## Calculated formation energy, density and mean nearest-neighbour distance for crystals that contain zinc

The table below lists the formation energy, density and mean nearest-neighbour distance of 8 crystals that contain zinc, which I calculated with PBE in VASP. The mean atomic mass did not need a calculation and simply followed from the chemical formula.

| crystal | structure | mean atomic mass (u) | formation energy (eV/atom) | density (g/cm³) | mean nearest-neighbour distance (Å) |
|---|---|---|---|---|---|
| MgZn4CdO6 | Cm | 41.2 | -1.557 | 5.238 | 2.014 |
| ZnCd2HgSe2S2 | R3m | 89.1 | -0.527 | 5.568 | 2.527 |
| ZnHgSe2 | P3m1 | 106.0 | -0.423 | 6.492 | 2.567 |
| Zn3CdTe2S2 | Cmm2 | 78.5 | -0.546 | 4.994 | 2.497 |
| Ba3Zn3P2TeO14 | P321 | 44.4 | -2.214 | 4.920 | 1.862 |
| MgZn3Cd2O6 | Pm | 45.1 | -1.367 | 6.397 | 2.087 |
| Zn3CdHg2Se3S3 | Cm | 86.9 | -0.478 | 5.767 | 2.486 |
| Lu2Zn4CoPb4 | Pmm2 | 136.3 | -0.077 | 10.319 | 2.868 |

There was a general tendency for a higher formation energy to go with a higher mean atomic mass. One exception was MgZn4CdO6: its formation energy was higher than that of Ba3Zn3P2TeO14 (-1.557 eV/atom against -2.214 eV/atom), yet its mean atomic mass was lower (41.2 u against 44.4 u). Taking only the 3 crystals that contain oxygen, I got a mean formation energy of -1.713 eV/atom. The others gave a mean of -0.410 eV/atom.